# Calculated band gaps of crystals of three elements

Calculated band gaps are tabulated for 14 crystals of three elements. Calculations were done with G0W0@PBE in VASP. A separate PBEsol relaxation preceded these calculations. The mean atomic mass column is fixed by composition and is not a result of the calculations.

| crystal | structure | band gap (eV) | mean atomic mass (u) |
|---|---|---|---|
| SrMoO4 | I4_1/a | 5.885 | 41 |
| KTlBr2 | P-3m1 | 4.935 | 101 |
| Ba2HfO4 | I4/mmm | 4.680 | 74 |
| CsAgCl2 | P4/nmm | 4.042 | 78 |
| ZrSnO4 | Cmmm | 3.681 | 46 |
| Be3CdO4 | Pm | 3.430 | 25 |
| RbLiS2 | P3m1 | 3.099 | 39 |
| Mg3CdO4 | Pm-3m | 2.829 | 31 |
| ZnBeTe2 | P3m1 | 2.570 | 82 |
| HgAs2O6 | P-31m | 2.229 | 50 |
| Cd2SeS | P3m1 | 1.526 | 84 |
| SrZn2P2 | P-3m1 | 1.389 | 56 |
| ZrSiC2 | R3m | 1.374 | 36 |
| K2PtC2 | P-3m1 | 1.343 | 59 |

The largest band gap is found for SrMoO4 (5.885 eV), the smallest for K2PtC2 (1.343 eV). The mean atomic mass and the band gap vary independently of each other in this set, as far as can be seen.